**Calculated band gaps for crystals that contain scandium**

Below are calculated band gaps for 14 crystals that contain scandium. Method: rev-vdW-DF2, program: VASP 6.6.1. Before these calculations, the structures had been relaxed with PBE. The mean atomic mass is simply taken from each formula and isn't part of the calculated results.

```
crystal      structure  mean atomic mass (u)  band gap (eV)
ScAlInN3          Imm2                 38.13          1.874
YScAlN3           Imm2                 33.81          0.596
Ca2ScTaO6       P4/mmm                 40.21          2.006
ScAg         CsCl type                 76.41          0.000
ScHO2             Pnma                 19.49          4.600
Sc2InN3           Immm                 41.13          1.122
Sc10Si3Ge3       P-62m                 46.98          0.000
ScTaO4            P2/c                 48.32          4.005
Sc2AlN3         I4/mmm                 26.49          0.278
ScGaInAs3         I4mm                 75.71          0.000
ScGaInN3          I4mm                 45.25          0.207
ScPt3       Cu3Au type                157.55          0.000
Sc2GeTe2S2        Imm2                 68.84          0.000
ScTaN2        P6_3/mmc                 63.48          0.000
```

Mean band gap: 3.537 eV for the 3 crystals that contain oxygen, 0.371 eV for all others. On the whole, band gap goes down as mean atomic mass goes up: where the mean atomic mass is higher, the band gap tends to be smaller. ScTaO4 and Sc2AlN3 go against this. ScTaO4 has the higher mean atomic mass of the two (48.32 u against 26.49 u), yet its band gap is larger: 4.005 eV against 0.278 eV.

Calculations like these don't tell us whether all of these crystals can actually be made. Some of them exist only on paper.